### Calculated density and volume per atom for crystals that contain nitrogen

For 14 crystals that contain nitrogen, the density and volume per atom were calculated with revPBE using VASP. The values are given below. The column with the mean atomic mass is derived from the formula, not from the calculated results. The densities should be read as slightly low, since revPBE usually gives volumes a little larger than measured.

```
crystal	density (g/cm³)	volume per atom (Å³)	mean atomic mass (u)
HfN (rock salt)	13.548	11.797	96
Ta2NbN3 (P-6)	11.776	11.676	83
Ta2VN3 (P-6)	11.473	10.973	76
ZrHfN2 (P4/mmm)	10.273	12.032	74
TaVN2 (Pmm2)	10.797	9.993	65
InN (wurtzite)	6.524	16.393	64
NbN (WC type)	8.044	11.034	53
ScInN2 (C2/m)	6.227	12.519	47
Ga4InN5 (I-4m2)	6.028	12.775	46
YScN2 (C2/m)	5.018	13.393	40
Zr3Si3N8 (R-3m)	4.972	11.211	34
Mg2MoN2F (P-6m2)	4.468	11.866	32
ZrSi3Ge2N8 (R-3m)	5.073	10.118	31
AlB2N3 (I-4m2)	3.352	7.481	15
```

No consistent tendency linking volume per atom to mean atomic mass can be made out from these data. The 3 crystals that contain indium have a mean volume per atom of 13.896 Å³. For the remaining crystals it is 11.052 Å³.